## Calculated maximum atomic spin moment and formation energy of crystals that contain manganese

This table gives the maximum atomic spin moment and formation energy of 12 crystals that contain manganese. The figures were calculated, using PBEsol within SIESTA. Bear in mind that the mean atomic mass is a property of the formula alone and not an output of the calculations.

```
crystal             max. spin moment of an atom (μB)  mean atomic mass (u)  formation energy (eV/atom)
Li2MnF6 (P4_2/mnm)                              2.62                 20.31                       -2.80
Na6MnCl8 (Fm-3m)                                4.48                 31.77                       -1.84
MnFe2BiO6 (R3)                                  3.82                 47.16                       -1.41
ScMn3S4 (R-3m)                                  4.11                 42.25                       -1.04
MnS2 (Pa-3)                                     1.16                 39.69                       -0.69
YV3Mn3Ge6 (P6mm)                                2.06                 64.79                       -0.41
YTa3Mn3Ge6 (P6mm)                               2.20                 94.80                       -0.29
Mn3Co2NiGe6 (Cmmm)                              1.70                 64.76                       -0.17
Mn2Pb2AsP (P4mm)                                2.82                105.03                       -0.07
MnCo2Pd5 (Pm)                                   3.64                 88.11                        0.00
MnHgTe2 (R3m)                                   4.66                127.68                        0.01
Mn2In8CuAu (P422)                               3.32                107.41                        0.04
```

- The mean atomic mass and the formation energy tend to rise together: a higher mean atomic mass mostly goes with a higher formation energy.
- The trend does not hold for MnFe2BiO6 and MnS2. Although the mean atomic mass of MnFe2BiO6 is higher (47.16 u against 39.69 u), its formation energy of -1.41 eV/atom is lower than the -0.69 eV/atom of MnS2.
- The formation energy ranges from -2.80 eV/atom for Li2MnF6 up to 0.04 eV/atom for Mn2In8CuAu.